# Results for films that contain manganese: density of states near the Fermi level and net spin moment per atom

The table lists density of states near the Fermi level and net spin moment per atom for 17 films that contain manganese, all calculated with r2SCAN in the unnamed code. The structures used here came from an earlier relaxation with PBEsol.

| crystal | crystal structure | film | DOS within 0.2 eV of the Fermi level (states/eV per atom) | net moment per atom (μB) |
|---|---|---|---|---|
| Na2MnN2(11-20) | P-3m1 | 8.9 Å | 0.28 | 0.46 |
| MnSe2(001) | Pa-3 | 11.6 Å | 0.38 | 1.02 |
| MgMnMo2N4(11-20) | P-3m1 | 7.1 Å | 0.39 | 0.34 |
| ScMnNi2P2(010) | Pmc2_1 | 20.6 Å | 0.43 | 0.65 |
| MnBe3(111) | Cu3Au type | 7.4 Å | 0.43 | 0.49 |
| NaMnP(100) | P4/nmm | 5.6 Å | 0.43 | 0.92 |
| MnReGe2(001) | P2_1 | 9.6 Å | 0.46 | 0.57 |
| MnP(100) | Pnma | 10.3 Å | 0.49 | 1.11 |
| BaMn2P2(101) | I4/mmm | 10.8 Å | 0.49 | 0.93 |
| MnSi(001) | P2_13 | 6.7 Å | 0.54 | 1.07 |
| Mn4BP3(100) | – | 10 Å, B at the surface | 0.54 | 1.00 |
| Ba3Mn6Sb2P4(101) | – | 11 Å, Sb at the surface | 0.59 | 1.01 |
| MnNiSb2(11-20) | – | 8 Å, Ni at the surface | 0.64 | 0.77 |
| MnAl2Co(110) | P4/mmm | 4.0 Å | 0.65 | 1.18 |
| Mn2IrGe(110) | F-43m | 4.1 Å | 0.66 | 2.09 |
| Mn3Sn(0001) | P6_3/mmc | 4.2 Å | 0.84 | 2.66 |
| MnCo3Ru2(001) | – | 12 Å, Mn at the surface | 1.03 | 1.45 |

On the whole, a higher density of states near the Fermi level went with a larger net spin moment per atom in this table. MnReGe2(001) and MnSe2(001) did not fit the tendency. MnReGe2(001) had the higher density of states near the Fermi level, 0.46 states/eV per atom against 0.38 states/eV per atom, and still the smaller net spin moment per atom, 0.57 μB against 1.02 μB.